The table lists the work function and density of states near the Fermi level of 8 films that contain germanium, calculated with PBE in GPAW 26.7.0. Prior to these calculations, the structures had been relaxed with LDA.

| crystal | crystal structure | film | work function (eV) | DOS within 0.2 eV of the Fermi level (states/eV per atom) |
|---|---|---|---|---|
| CaGe(001) | Cmcm | 15.7 Å | 3.29 | 0.230 |
| Si4Ge3C(010) | Cm | 9.2 Å | 4.68 | 0.264 |
| W2MoSi5Ge(010) | Fmm2 | 20.4 Å | 4.32 | 0.327 |
| Pt2SiGe(100) | Pmn2_1 | 7.2 Å | 4.77 | 0.401 |
| Ni4Si3Ge(100) | – | 10 Å, Ge at the surface | 4.64 | 0.415 |
| PtIrGe2(010) | Pmn2_1 | 11.0 Å | 4.80 | 0.494 |
| NiGe(100) | Pnma | 7.9 Å | 4.63 | 0.534 |
| Ti2Si3Ge(010) | – | 8 Å, Ge at the surface | 4.49 | 0.551 |

For Ti2Si3Ge(010), a density of states near the Fermi level of 0.551 states/eV per atom is obtained, the highest in the table. The lowest, 0.230 states/eV per atom, is obtained for CaGe(001). A clear connection between the density of states near the Fermi level and the work function is not apparent in these data.